### Defect formation energy, outward shift of the neighbours and maximum shift of a host atom of silicon vacancies

Calculated defect formation energy, outward shift of the neighbours and maximum shift of a host atom for 14 silicon vacancies (PET-MAD-S 1.6, UPET).

```
crystal     crystal structure                                                                                          defect  defect formation energy (eV)  mean outward shift of neighbours (Å)  max. shift of a host atom (Å)
Mg2Pd3Si                 R-3m                                                                    Si vacancy, cell of 23 atoms                         2.088                                   0.0                           0.07
Zr3HfSi4S4               I4mm                                                                    Si vacancy, cell of 23 atoms                         1.913                                   0.0                           0.07
WMo2Si6                  C222                                       Si vacancy (next to 2 Mo, 5 Si and 3 W), cell of 35 atoms                         0.551                                   0.0                           0.16
TaSiC2                   P3m1                                                      Si vacancy (site 1 of 2), cell of 31 atoms                         5.845                                   0.2                           0.21
BaSrSi4                  P2/m                                                      Si vacancy (site 1 of 2), cell of 23 atoms                         0.603                                  -0.1                           0.28
Si3Ge                    P3m1  Si vacancy (next to 1 Ge and 3 Si), −1.5% biaxial strain in the (0001) plane, cell of 35 atoms                         3.740                                  -0.2                           0.31
Si3C                     P3m1                                                      Si vacancy (next to 1 C), cell of 35 atoms                        -0.511                                   0.2                           0.49
Si4SnC                   Imm2                                                      Si vacancy (site 2 of 4), cell of 29 atoms                         0.248                                  -0.3                           0.50
Si5C                    I-4m2                                                      Si vacancy (site 1 of 3), cell of 29 atoms                         1.147                                  -0.3                           0.50
Ge2SiN4                  Imma                                                                    Si vacancy, cell of 27 atoms                         8.978                                   0.4                           0.64
Si4Sn3C3                  R3m                                                     Si vacancy (next to 3 Si), cell of 29 atoms                         1.422                                  -0.5                           0.70
Si14GeSn                P-42m                                                      Si vacancy (site 4 of 5), cell of 31 atoms                         2.575                                  -0.3                           1.16
SiGeC                    P3m1                                                      Si vacancy (3-fold site), cell of 23 atoms                        -0.256                                   0.0                           1.97
Si7Sn                      Pm               Si vacancy (site 2 of 7), −1% biaxial strain in the (001) plane, cell of 31 atoms                         1.920                                  -0.6                           2.12
```

The Si vacancy in Ge2SiN4 has the highest defect formation energy, at 8.978 eV. The Si vacancy in Si3C has the lowest, at -0.511 eV. The outward shift of the neighbours does not follow the defect formation energy in any obvious way across these crystals.